Calculations with PBE+D3(BJ) in VASP supply the density and volume per atom of 20 crystals of space group R3m, and these values make up the table below. It should be kept in mind that the mean atomic mass follows from the formula alone and is not a computed result.

| crystal | density (g/cm³) | mean atomic mass (u) | volume per atom (Å³) |
|---|---|---|---|
| AuBiAsI | 7.5 | 152 | 33.51 |
| Sb3AsTe4Se2 | 6.5 | 111 | 28.35 |
| AlSbTe2Se | 6.0 | 97 | 26.82 |
| AlAuTeS | 6.3 | 96 | 25.24 |
| GaInSe2 | 5.3 | 86 | 26.81 |
| AlAuPBr | 6.9 | 84 | 20.01 |
| Zn2SbBr | 4.8 | 83 | 28.64 |
| Mg2PbBr6 | 4.7 | 82 | 29.00 |
| YAgI2F2 | 5.1 | 81 | 26.54 |
| Ga2SbP | 5.0 | 73 | 24.35 |
| LiInPI | 4.8 | 70 | 24.13 |
| K4PbSeC | 2.9 | 65 | 36.75 |
| MgCuPI | 4.6 | 61 | 22.03 |
| Nb3ReS8 | 5.6 | 60 | 17.90 |
| ScCuAsCl | 4.1 | 55 | 22.06 |
| ScAuH2F2 | 5.8 | 47 | 13.53 |
| Al2CuS4 | 3.2 | 35 | 18.36 |
| Ga2B3SbN4 | 5.7 | 35 | 10.13 |
| LiAlBrN | 3.0 | 32 | 17.52 |
| Al2CO | 3.0 | 20 | 11.36 |

In most cases, the crystals whose density is higher are also those whose mean atomic mass is higher. Consider, as a counterexample, ScAuH2F2 and Mg2PbBr6. The density is 5.8 g/cm³ for ScAuH2F2 and 4.7 g/cm³ for Mg2PbBr6, whereas the mean atomic mass is 47 u and 82 u, so the mean atomic mass of ScAuH2F2 is lower despite its higher density. The lower density of Mg2PbBr6 compared with ScAuH2F2, despite its heavier atoms, is explained entirely by the space the atoms occupy. For Mg2PbBr6 the volume per atom is 29.00 Å³, and for ScAuH2F2 it is 13.53 Å³. Ga2B3SbN4 and Zn2SbBr provide another counterexample. With 5.7 g/cm³ against 4.8 g/cm³, Ga2B3SbN4 has the higher density of the two, but its mean atomic mass, 35 u, is lower than the value of 83 u for Zn2SbBr. Although the atoms of Zn2SbBr are heavier than those of Ga2B3SbN4, Zn2SbBr has the lower density. This follows from the volume per atom, which is 28.64 Å³ for Zn2SbBr and only 10.13 Å³ for Ga2B3SbN4. The larger volume more than offsets the greater mass. Averaged over the 4 crystals that contain gold, the density is 6.6 g/cm³. For the remaining crystals the mean is 4.6 g/cm³. Of the crystals in the table, AuBiAsI has the highest density, at 7.5 g/cm³, and K4PbSeC the lowest, at 2.9 g/cm³.